Below are 6 crystals that contain silicon. Their effective electron mass and band gap were computed at the PBE level with GPAW with local orbitals. Before these calculations, all structures had been relaxed with r2SCAN. The mean atomic masses require no calculation. They are taken from the formulas.

| crystal | mean atomic mass (u) | electron mass (mₑ) | band gap (eV) |
|---|---|---|---|
| SiSn3O8 (C2) | 42.68 | 0.30 | 1.2 |
| Zr2Si2SO7 (Cm) | 31.89 | 1.75 | 2.7 |
| SiGeSn2O8 (C2) | 38.84 | 0.49 | 2.7 |
| TiSiSnO6 (P1) | 32.30 | 1.19 | 3.4 |
| Y2SiGeO7 (Cm) | 35.50 | 0.48 | 4.5 |
| Si2CO6 (C222) | 18.24 | 1.29 | 6.2 |

Of all the crystals, Zr2Si2SO7 has the largest effective electron mass, with 1.75 mₑ. At the other end stands SiSn3O8, with 0.30 mₑ. There is a general trend between the mean atomic mass and the effective electron mass. It is not strict, but a higher mean atomic mass mostly means a smaller effective electron mass. An example against the trend is Zr2Si2SO7 compared with Si2CO6. With 31.89 u against 18.24 u, Zr2Si2SO7 has the higher mean atomic mass. Its effective electron mass, however, is larger: 1.75 mₑ against 1.29 mₑ. Some crystals here contain tin, namely 3 of them. Their effective electron mass averages 0.66 mₑ. The rest average 1.17 mₑ.

We note that PBE usually underestimates band gaps compared with measurement.